We report the densities of 10 crystals that contain tellurium. The values were obtained from PET-OMat-S+D3(BJ) calculations in UPET. The column for mean atomic mass is derived from the formula, not from the calculations.

```
crystal,structure,density (g/cm³),mean atomic mass (u)
WTeS,P6_3mc,9.233,114.5
Bi2Te3,R3m,7.795,160.2
Bi4TeSe5,Cm,7.706,135.8
FeTeS,Pmn2_1,7.118,71.8
In2Te5,Cmc2_1,6.135,123.9
Zn7HgTe8,Pm,6.008,104.9
GaInTe2,P-6m2,5.623,109.9
Ga8Te2Se3S3,Cm,4.794,71.6
CaSc2Te2Se2,P2/m,4.687,77.6
Ca2TeSe,R3m,3.094,71.7
```

The density is highest for WTeS and lowest for Ca2TeSe. The mean atomic mass mostly increases with the density, so a higher density usually means a higher mean atomic mass.

A departure from this pattern appears for FeTeS and GaInTe2. The density is higher for FeTeS (7.118 g/cm³) than for GaInTe2 (5.623 g/cm³), yet the mean atomic mass is lower for FeTeS (71.8 u) than for GaInTe2 (109.9 u). The atoms of GaInTe2 are heavier, yet GaInTe2 is the less dense of the two. They take up more room, with a volume per atom of 32.46 Å³ against 16.76 Å³ for FeTeS. Since density is the mean atomic mass divided by the volume per atom, this accounts for the difference. For the 4 crystals that contain selenium, the mean density is 5.070 g/cm³. The remaining crystals average 6.985 g/cm³.